### Results for crystals that contain gallium: minimum direct gap, density and volume per atom

The minimum direct gap, density and volume per atom of 7 crystals that contain gallium are listed below. They were computed with VASP, using PBE. The mean atomic mass is not a result of the calculations. It follows from the formula.

| crystal | structure | minimum direct gap (eV) | density (g/cm³) | mean atomic mass (u) | volume per atom (Å³) |
|---|---|---|---|---|---|
| Al2GaF9 | P-3m1 | 6.067 | 3.213 | 24.56 | 12.689 |
| GaAl3N4 | R-3m | 3.629 | 4.900 | 25.84 | 8.755 |
| Ga3AlN4 | Pmc2_1 | 2.222 | 5.285 | 36.52 | 11.476 |
| Sc8Al2GaInN12 | P-1 | 0.782 | 4.810 | 31.93 | 11.021 |
| LiGaInCuO4 | P3m1 | 0.711 | 5.204 | 39.88 | 12.725 |
| GaHgSe2 | I-42m | 0.638 | 6.877 | 107.06 | 25.851 |
| Ga2PCl | Pmn2_1 | 0.605 | 4.042 | 51.47 | 21.144 |

In most cases, a larger minimum direct gap goes with a lower mean atomic mass. Ga3AlN4 and Sc8Al2GaInN12 go against this tendency. The minimum direct gap of Ga3AlN4 is larger, 2.222 eV against 0.782 eV. Yet its mean atomic mass is higher, 36.52 u against 31.93 u.

PBE usually gives volumes slightly larger than measured. Densities are therefore slightly too low.